### Calculated values of elastic constant C12, elastic constant C33 and longitudinal speed of sound for a set of crystals of four elements

We ran MACE-MPA-0 calculations in MACE for 10 crystals of four elements, and the table shows the resulting elastic constant C12, elastic constant C33 and longitudinal speed of sound.

```
crystal       structure  C12 (GPa)  C33 (GPa)  longitudinal speed of sound (km/s)
Co2NiRuSi4         R-3m     197.87        287                                 6.3
TiNbCN             P3m1     191.86        490                                 8.5
CuAgIrMo           P3m1     145.16        229                                 4.2
Lu2MgHfO6            R3     124.74        191                                 5.3
Zn2Al3GaO8         R-3m     121.32        353                                 7.9
Lu2Si3N4O3      P-42_1m     115.27        317                                 6.4
Zr3Hf2Pb5O15        R3m      96.46        173                                 4.8
Ga2InCuO4         P-6m2      87.69        319                                 5.6
Al3GaIn4P8         P3m1      63.58        141                                 5.8
SrVNiAs2          I-4m2      40.10         75                                 4.1
```

Among the crystals in the table, TiNbCN has the highest elastic constant C33 at 490 GPa, and SrVNiAs2 has the lowest at 75 GPa. Crystals with a higher elastic constant C33 tend to have a higher longitudinal speed of sound as well, though not in every case. One exception is CuAgIrMo. Its elastic constant C33 is higher than that of Al3GaIn4P8 (229 GPa against 141 GPa), yet its longitudinal speed of sound is lower (4.2 km/s against 5.8 km/s). Ga2InCuO4 likewise does not follow the tendency when set against Co2NiRuSi4. With 319 GPa, its elastic constant C33 is higher than the 287 GPa of Co2NiRuSi4, while its longitudinal speed of sound is lower, at 5.6 km/s compared with 6.3 km/s.